### Values of mean nearest-neighbour distance and formation energy across crystals that contain nitrogen

Below are calculated mean nearest-neighbour distance and formation energy for 12 crystals that contain nitrogen. The method throughout is LDA, and the code is SIESTA.

| crystal | structure | mean nearest-neighbour distance (Å) | formation energy (eV/atom) |
|---|---|---|---|
| Hf5C2N3 | C2/m | 2.244 | -1.95 |
| TaNb3Br4N4 | P3m1 | 2.235 | -0.99 |
| Sc2InN3 | Immm | 2.205 | -1.75 |
| Zr5SiN6 | C2/m | 2.112 | -2.05 |
| Sc2AlN3 | C2/m | 2.108 | -2.22 |
| Ga2PN | P-6m2 | 2.105 | 0.24 |
| TaNbN2 | P-6 | 2.074 | -1.82 |
| V6BiN2 | P312 | 2.065 | -0.39 |
| Ge3N4 | I-43d | 1.850 | -0.39 |
| B2AsN | P-4m2 | 1.762 | -0.24 |
| BeGeN2 | P-6m2 | 1.754 | 0.04 |
| CdN4 | C2/m | 1.533 | 0.05 |

The formation energy and the mean nearest-neighbour distance mostly move in opposite directions here, with a few crystals out of step. For TaNb3Br4N4 and Sc2AlN3 the rule breaks down. The formation energy is -0.99 eV/atom for TaNb3Br4N4 and -2.22 eV/atom for Sc2AlN3, while the mean nearest-neighbour distance is 2.235 Å for TaNb3Br4N4 and 2.108 Å for Sc2AlN3, so the mean nearest-neighbour distance of TaNb3Br4N4 is larger. Ga2PN and Ge3N4 are another exception: Ga2PN has the higher formation energy (0.24 eV/atom against -0.39 eV/atom), yet its mean nearest-neighbour distance is larger (2.105 Å against 1.850 Å). The formation energy ranges from -2.22 eV/atom for Sc2AlN3 up to 0.24 eV/atom for Ga2PN.